## Films that contain platinum compared by mean nearest-neighbour distance, surface energy and work function

For a first look at films that contain platinum, the table shows the mean nearest-neighbour distance, surface energy and work function of 11 of them, as calculated with PBEsol in Quantum ESPRESSO.

| crystal | crystal structure | film | mean nearest-neighbour distance (Å) | surface energy (J/m²) | work function (eV) |
|---|---|---|---|---|---|
| CoPtO2(11-20) | R-3m | 5.6 Å | 1.87 | 1.91 | 4.90 |
| NiPt2(0001) | CdI2 type | 19.4 Å | 2.58 | 1.42 | 5.53 |
| HfPtGe(110) | half-Heusler | 8.6 Å | 2.58 | 2.17 | 4.20 |
| Cu3Pt(311) | Cu3Au type | 5.5 Å | 2.50 | 2.10 | 4.88 |
| Al3Pt2(10-10) | P-3m1 | 7.3 Å | 2.47 | 2.09 | 4.66 |
| PtTeSe(11-20) | P3m1 | 9.8 Å | 2.50 | 0.96 | 4.76 |
| Fe2NiPt(110) | Pmmm | 4.2 Å | 2.43 | 2.22 | 5.05 |
| PdPt(110) | P4/mmm | 13.6 Å | 2.72 | 2.15 | 5.54 |
| CuAu2Pt3(100) | C2/m | 8.5 Å | 2.66 | 1.91 | 5.41 |
| Pt2Si(10-10) | P-62m | 5.6 Å | 2.38 | 1.87 | 5.24 |
| PtBi2(100) | I4/mmm | 8.5 Å | 2.85 | 0.70 | 4.46 |

- Knowing the mean nearest-neighbour distance of a crystal here does not tell you much about its surface energy.
- The surface energy runs from 0.70 J/m² for PtBi2(100) up to 2.22 J/m² for Fe2NiPt(110).
- Al3Pt2(10-10) and PtTeSe(11-20) have nearly the same mean nearest-neighbour distance (2.47 Å and 2.50 Å), but clearly different values of the surface energy: 2.09 J/m² and 0.96 J/m².